This table holds calculated bulk modulus, Young's modulus and formation energy for 18 crystals that contain zinc. The method was SevenNet-0, run in SevenNet. Mean atomic mass comes from the chemical formula alone. No calculation was needed for it.

```
crystal             mean atomic mass (u)  bulk modulus (GPa)  Young's modulus (GPa)  formation energy (eV/atom)
HfZn3AlGa2 (C2/m)                     77               77.47                   79.3                       -0.16
HfZn2GeO6 (R3)                        48              195.74                  214.2                       -2.10
ZnCdSi2Bi4 (I-4)                     134               34.86                   16.7                        0.31
MgSc4ZnO8 (F-43m)                     28              140.31                  164.1                       -3.13
Mg3ZnO4 (P2/m)                        25              147.69                  208.5                       -2.39
ZnGeAsP (R3m)                         61               57.82                   35.5                       -0.12
MgZnHgTe3 (Cm)                       112               36.53                   31.8                       -0.51
MgZn3CdO5 (Cm)                        41              117.80                   94.4                       -1.61
TiZn3 (Cu3Au type)                    61              104.79                   65.6                       -0.23
ZnAl4CuO8 (F-43m)                     26              182.91                  193.8                       -2.48
MgZn5O6 (Cm)                          37              130.87                  110.3                       -1.67
Mg2Zn3Se2S3 (R3m)                     50               59.12                   62.5                       -0.98
Mg3Zn2CdS6 (Pm)                       42               57.93                   60.8                       -1.07
EuZnAlP2 (P2_1/m)                     61               68.52                   69.5                       -0.76
Zn4CdO5 (I-4m2)                       45              122.18                   85.1                       -1.37
MgZn2Cd3O6 (Cm)                       49              108.11                   77.8                       -1.45
Mg3Zn3Cd2O8 (Cm)                      39              110.99                   86.9                       -1.78
Zn2CuGeO4 (R3m)                       41              103.00                   55.0                       -1.10
```

Here formation energy and mean atomic mass mostly rise together. A higher formation energy usually comes with a higher mean atomic mass. Zn2CuGeO4 is an exception. Its formation energy is higher than that of HfZn2GeO6 (-1.10 eV/atom against -2.10 eV/atom). Yet its mean atomic mass is lower: 41 u against 48 u. Take the averages. The 10 crystals that contain oxygen come to -1.91 eV/atom in formation energy, and the rest to -0.44 eV/atom.